Calculated minimum direct gaps of crystals of three elements

Calculated values of minimum direct gaps for 10 crystals of three elements follow. Method: vdW-DF-cx. Program: SIESTA. The structures used here were first relaxed with PBEsol. The column of mean atomic mass comes from the chemical formula alone.

| crystal | minimum direct gap (eV) | mean atomic mass (u) |
|---|---|---|
| Al3GaO6 (R-3) | 4.8 | 25 |
| ZrTiO4 (Pc) | 3.0 | 34 |
| ScGaN2 (Pmc2_1) | 2.6 | 36 |
| LiNbO3 (R-3c) | 2.6 | 30 |
| TlSbO3 (R-3) | 2.5 | 75 |
| ZnGeO3 (R32) | 1.9 | 37 |
| MgZn3O4 (Cm) | 1.5 | 36 |
| ScGaN2 (R-3m) | 1.2 | 36 |
| RhAsTe (P2_13) | 0.9 | 102 |
| GaInS3 (R32) | 0.6 | 56 |

Al3GaO6 has the largest minimum direct gap in the table (4.8 eV), and GaInS3 has the smallest minimum direct gap (0.6 eV). Where the mean atomic mass is higher, the minimum direct gap is usually smaller. TlSbO3 has a higher mean atomic mass than ScGaN2 (R-3m) (75 u against 36 u). Its minimum direct gap is nevertheless larger: 2.5 eV against 1.2 eV.